Here we look at 10 crystals that contain tungsten. Their elastic constant C12, elastic constant C13, elastic constant C11 and transverse speed of sound were calculated in UPET 0.3.1 with PET-OMat-S, and the table below shows the results.

| crystal | structure | C12 (GPa) | C13 (GPa) | C11 (GPa) | transverse speed of sound (km/s) |
|---|---|---|---|---|---|
| K2TiWO6 | P4/mmm | 76.47 | 70.6 | 371 | 4.5 |
| Ti2Al12WMo | P4/mmm | 109.70 | 61.1 | 183 | 4.1 |
| Zr2VMn4W | R-3m | 117.99 | 143.5 | 256 | 2.7 |
| TiCu2W | P4/mmm | 147.09 | 134.0 | 228 | 2.4 |
| TaW7 | P-4m2 | 148.23 | 150.6 | 526 | 2.5 |
| V5W2N7 | P-6m2 | 180.51 | 170.8 | 646 | 4.9 |
| Ta3W | P4/mmm | 184.76 | 176.0 | 260 | 1.5 |
| NbReW2 | P4mm | 185.20 | 179.7 | 465 | 2.8 |
| TaW2N3 | R32 | 204.76 | 230.1 | 605 | 3.3 |
| VCr2WN2 | P4mm | 283.09 | 145.8 | 497 | 4.0 |

As a rule, though not without exceptions, the crystals whose elastic constant C13 is higher are also those whose elastic constant C12 is higher. Not every pair follows the trend. Compare Ta3W and VCr2WN2: the elastic constant C13 is 176.0 GPa for Ta3W and 145.8 GPa for VCr2WN2, while the elastic constant C12 is 184.76 GPa and 283.09 GPa, so here the elastic constant C12 is lower for the crystal whose elastic constant C13 is higher. Although the elastic constant C13 of Zr2VMn4W (143.5 GPa) is close to that of VCr2WN2 (145.8 GPa), the elastic constant C12 is 117.99 GPa for Zr2VMn4W and 283.09 GPa for VCr2WN2. The 3 crystals that contain titanium have a mean elastic constant C13 of 88.6 GPa, while the others average 170.9 GPa. Keep in mind that these calculations say nothing about whether every crystal here can be made, and some are known only on paper.